The table lists the volume per atom, density and formation energy of 16 crystals that contain germanium, calculated with r2SCAN in the unnamed code. Only the mean atomic mass is taken directly from the formula.

```
crystal               volume per atom (Å³)  density (g/cm³)  mean atomic mass (u)  formation energy (eV/atom)
Si4GeC3O16 (C2)                     11.137            2.963                  19.9                     −2.0397
Si4Ge3C (P3m1)                      18.431            3.854                  42.8                      0.2770
NiGeC (half-Heusler)                11.669            6.799                  47.8                      1.1061
ZrTiSi3Ge (C222)                    15.770            5.194                  49.3                     −0.4669
HfGe2N4 (I-42d)                     11.676            7.716                  54.3                     −0.5938
TiNbSi2Ge2 (F222)                   15.135            6.258                  57.0                     −0.4283
Ge2Sn2C (Cm)                        21.853            5.998                  78.9                      0.5117
MoGe2 (I4/mmm)                      15.039            8.877                  80.4                     −0.0981
Ge3SnSe8 (C2)                       29.339            4.567                  80.7                     −0.3298
WMoGeC (P3m1)                       12.946           11.686                  91.1                      0.0744
GeSn3 (P3m1)                        32.060            5.552                 107.2                      0.0590
NiPtGe (P4/nmm)                     13.576           13.308                 108.8                     −0.3707
PdIrGe2 (Pmc2_1)                    15.850           11.627                 111.0                     −0.4151
HfRu2Ge (P4/mmm)                    15.225           12.359                 113.3                     −0.5633
Pt7IrSi6Ge2 (Pm)                    15.270           12.720                 117.0                     −0.6482
GeSn4Te5 (R-3m)                     31.129            6.324                 118.5                     −0.2035
```

The density of NiPtGe, 13.308 g/cm³, is the highest in the table, and that of Si4GeC3O16, 2.963 g/cm³, is the lowest. On the whole, the density rises with the mean atomic mass, though not in every case.

A counterexample is Ge3SnSe8, whose mean atomic mass of 80.7 u is higher than the 47.8 u of NiGeC, while its density, 4.567 g/cm³, is lower than the 6.799 g/cm³ found for NiGeC. The lower density of Ge3SnSe8 compared with NiGeC, despite heavier atoms, follows from the volume per atom, 29.339 Å³ against 11.669 Å³. Density being mean atomic mass divided by volume per atom, the volume difference prevails. The 4 crystals that contain tin have a mean density of 5.610 g/cm³, the others one of 8.613 g/cm³.

Such calculations leave open whether each crystal here can actually be made, and a few are known only on paper.